Electron affinity and band gap for a set of films with (110) faces

The table below gives the calculated electron affinity and band gap of 8 films with (110) faces, obtained with PBEsol+D3(BJ) in GPAW 26.7.0. Before the calculations, the structures were relaxed using PBE.

```
crystal       crystal structure             film  electron affinity (eV)  band gap (eV)
Sn(110)                 diamond  7.0 Å, H-capped                   3.827           0.74
InCuSe2(110)              I-42d            4.2 Å                   4.164           1.16
GaN(110)            zinc blende            8.0 Å                   4.399           1.43
GaAgSe2(110)              I-42d            6.4 Å                   4.205           1.57
ZnSe(110)           zinc blende           10.1 Å                   4.034           1.69
MgO(110)              rock salt            9.0 Å                   2.681           2.05
SiS2(110)                 I-42d            8.0 Å                   4.433           2.33
ZnBeSe2(110)              I-42d            9.7 Å                   3.316           2.56
```

The values give no clear sign that band gap and electron affinity are connected in this set. At the top end, SiS2(110) reaches an electron affinity of 4.433 eV, and at the bottom end MgO(110) has 2.681 eV.